**Maximum zone-centre phonon frequency without LO shift, lattice parameter c and minimum optical phonon frequency of crystals of the WC type**

For 10 crystals of the WC type, the table gives the maximum zone-centre phonon frequency without LO shift, lattice parameter c and minimum optical phonon frequency as calculated in GPAW 26.7.0 at the LDA level.

| crystal | max. phonon at Γ, no LO shift (cm⁻¹) | c (Å) | min. optical phonon at Γ (cm⁻¹) |
|---|---|---|---|
| LaY | 103.5 | 5.719 | 50.3 |
| NiAg | 254.9 | 4.302 | 102.4 |
| TaAs | 255.0 | 3.431 | 252.4 |
| CuIr | 257.2 | 4.232 | 110.6 |
| HfS | 330.1 | 3.381 | 321.1 |
| ZrS | 337.2 | 3.395 | 325.7 |
| NbP | 375.0 | 3.298 | 348.8 |
| TiS | 397.5 | 3.161 | 357.0 |
| NbC | 520.7 | 2.837 | 514.6 |
| TaC | 528.8 | 2.839 | 516.9 |

The lattice parameter c ranges from 2.837 Å for NbC to 5.719 Å for LaY. Crystals with a higher minimum optical phonon frequency mostly have a smaller lattice parameter c. ZrS and HfS go against this tendency. ZrS has the higher minimum optical phonon frequency (325.7 cm⁻¹ against 321.1 cm⁻¹), yet its lattice parameter c is larger: 3.395 Å against 3.381 Å. Replacing one element down its group does not move the lattice parameter c consistently: TiS 3.161 Å, ZrS 3.395 Å, HfS 3.381 Å.